**Substitution energy, distance to the site's neighbours and change in volume per atom computed for point defects in crystals that contain oxygen**

Using UPET at the PET-OMat-S level, we obtain the substitution energy, distance to the site's neighbours and change in volume per atom for 8 point defects in crystals that contain oxygen. The table below summarizes them.

```
crystal,crystal structure,defect,substitution energy (eV),mean distance to neighbours (Å),change in volume (%)
Ag5Pb2O6,P-31m,"Sb-doped, cell of 26 atoms",-1.855,2.043,-0.29
Mg2ZnO3,P-3m1,"Al-doped, cell of 24 atoms",-0.747,2.024,1.71
HfO2,P2_1/c,"La-doped, cell of 24 atoms",3.485,2.389,5.41
YScSi2O7,C2,"Sb-doped, cell of 33 atoms",6.369,1.978,3.22
ScTaO4,P2/c,"Bi-doped, cell of 24 atoms",7.688,2.138,2.45
MgHfIn2O6,P-3m1,"Bi-doped, cell of 40 atoms",2.172,2.433,2.55
GeSn3O8,Cmmm,"Nb-doped, cell of 24 atoms",-2.363,2.043,0.61
TaPO5,C2/c,"As-doped, cell of 28 atoms",4.071,1.706,2.66
```

On the whole, the substitution energy grows with the change in volume per atom, although the trend admits exceptions. Compare La-doped HfO2 with Bi-doped ScTaO4. The change in volume per atom of La-doped HfO2 is larger (5.41 % against 2.45 %), while its substitution energy is lower (3.485 eV against 7.688 eV). The substitution energy spans a range from −2.363 eV for Nb-doped GeSn3O8 to 7.688 eV for Bi-doped ScTaO4.

Throughout, the defects are neutral, and the pure elements serve as the reference for the atoms that are exchanged.